# Computed band gaps of selected crystals of space group R-3 that contain oxygen

Listed here are 14 crystals of space group R-3 that contain oxygen with their band gaps. The values were calculated with mBJ, using VASP 6.6.1. The calculations start from structures relaxed beforehand with PBEsol. The mean atomic mass is not a calculated result but follows directly from the formula.

```
crystal    mean atomic mass (u)  band gap (eV)
MgSiO3                       20            8.0
Si3GeO8                      24            4.3
GeSn3O8                      46            2.6
Al3InO6                      29            5.4
TaNbAg2O6                    59            1.6
ZrCu2WO6                     50            0.4
CaCdC2O6                     27            6.4
NaSbO3                       39            4.8
Ga3InO6                      42            4.1
KTaO3                        54            5.9
CdTiO3                       42            4.3
Sc3InO6                      35            5.6
Li2TaNbO6                    38            3.8
HfCu2WO6                     59            0.6
```

The band gap ranges from 0.4 eV for ZrCu2WO6 to 8.0 eV for MgSiO3. As a rule, though not without exceptions, the crystals whose mean atomic mass is higher have the smaller band gap. The tendency does not hold for KTaO3 and Li2TaNbO6. With a mean atomic mass of 54 u, KTaO3 exceeds Li2TaNbO6 (38 u), while its band gap of 5.9 eV is larger than the 3.8 eV of Li2TaNbO6.